## Single layers compared by ionisation energy and band gap

What follows is a table of ionisation energy and band gap for 13 single layers, all of it calculated with PBE0@PBE in GPAW 26.7.0. Before these calculations, I had relaxed the crystal structures with PBE+D3(BJ).

```
crystal   ionisation energy (eV)  band gap (eV)
Zr3HfSe8                    6.34            1.9
ZrHf2Se6                    6.24            1.9
TaIrS4                      6.65            2.0
Zr3Se2S4                    6.76            2.3
PtSnS4                      7.08            2.7
ZrS2                        7.28            2.8
SiGe5P6                     6.34            3.0
In3Se2S                     6.91            3.1
WS2                         6.27            3.1
PtO2                        8.62            4.0
GaS                         7.21            4.0
MgPb3I8                     7.03            4.1
Mg2H2O3                     5.53            4.9
```

Knowing the ionisation energy of a crystal in this table does not help much in guessing its band gap.